Table of transverse speed of sound, elastic constant C12 and lattice parameter a for crystals of space group P-4m2

This section reports calculated values of the transverse speed of sound, elastic constant C12 and lattice parameter a for 8 crystals of space group P-4m2. All calculations were carried out in the unnamed plane-wave code at the HSE06 level.

```
crystal     transverse speed of sound (km/s)  C12 (GPa)   a (Å)
Zn2SeO                                  2.46         66  3.7272
MgCdSe2                                 1.95         29  4.2852
Al3CuP2Se2                              3.28         35  3.8915
Al3CuP2S2                               3.83         37  3.8093
MgCdTe2                                 1.73         22  4.6123
Al3CuP2Te2                              2.95         32  4.0375
MgCdS2                                  2.39         34  4.0904
Cd2SeO                                  1.67         66  4.1098
```

- As a rule, though not without exceptions, a higher transverse speed of sound is accompanied by a smaller lattice parameter a.
- The trend does not hold for all pairs. The transverse speed of sound of Al3CuP2Se2 is higher than that of Zn2SeO (3.28 km/s against 2.46 km/s), but its lattice parameter a is larger (3.8915 Å against 3.7272 Å).
- The transverse speed of sound ranges from 1.67 km/s for Cd2SeO to 3.83 km/s for Al3CuP2S2.
- Taken as a group, the 3 crystals that contain phosphorus have a mean transverse speed of sound of 3.35 km/s, against 2.04 km/s for the rest of the table.